Mean nearest-neighbour distance and effective electron mass of crystals that contain hafnium

The table gives calculated values of the mean nearest-neighbour distance and effective electron mass for 9 crystals that contain hafnium. The calculations were done in SIESTA with LDA.

| crystal | mean nearest-neighbour distance (Å) | electron mass (mₑ) |
|---|---|---|
| HfSnPb2O6 (P4/mmm) | 2.199 | 0.284 |
| Ba2HfGeO6 (P4/mmm) | 2.126 | 0.303 |
| Zr3HfS8 (P-43m) | 2.508 | 0.308 |
| Ba2ZrHfO6 (Fm-3m) | 2.235 | 0.449 |
| Hf2In2O7 (C2/m) | 1.977 | 0.463 |
| BaHfAl2O6 (P4/mmm) | 1.973 | 0.497 |
| HfZnGeSnO6 (R3) | 2.044 | 0.636 |
| ZrHfO4 (Pban) | 2.051 | 0.798 |
| HfTiSi4C6 (P3m1) | 1.919 | 0.820 |

HfTiSi4C6 has the largest effective electron mass in the table (0.820 mₑ), while the smallest effective electron mass belongs to HfSnPb2O6 (0.284 mₑ). As a rough trend, the effective electron mass is smaller for crystals whose mean nearest-neighbour distance is larger. Zr3HfS8 and HfSnPb2O6 go against this tendency. Zr3HfS8 has the larger mean nearest-neighbour distance of the two (2.508 Å against 2.199 Å), but its effective electron mass (0.308 mₑ) is larger than that of HfSnPb2O6 (0.284 mₑ).